**Films that contain selenium: ionisation energy, electron affinity and band gap**

Each row of the table belongs to one of 8 films that contain selenium and gives ionisation energy, electron affinity and band gap, calculated with PBE in CP2K 2026.2. All structures come from an earlier relaxation with PBEsol, a different method.

```
crystal           crystal structure    film  ionisation energy (eV)  electron affinity (eV)  band gap (eV)
HfSe2(001)                   P2_1/c   6.5 Å                   6.052                    4.85          1.206
Zn4CdSeS4(11-20)                R3m   7.8 Å                   5.953                    3.79          2.159
ZnSe(11-20)                wurtzite   6.0 Å                   5.897                    3.54          2.362
TiSnSe4(110)                   Imma  10.4 Å                   5.684                    5.20          0.485
Cd2TeSe(11-20)                 P3m1   4.4 Å                   5.486                    3.09          2.393
Hg2SeS(010)                      Cm  10.6 Å                   5.407                    4.67          0.740
Zn5Te4Se(100)                   I-4   9.5 Å                   5.169                    3.80          1.366
SnPb4Se5(11-20)                R-3m   8.6 Å                   4.556                    3.73          0.821
```

Crystals with a larger band gap mostly have a smaller electron affinity, though not without exceptions. Against the trend, the electron affinity of Zn5Te4Se(100) (3.80 eV) is larger than that of SnPb4Se5(11-20) (3.73 eV), even though the band gap of Zn5Te4Se(100) is larger, 1.366 eV against 0.821 eV.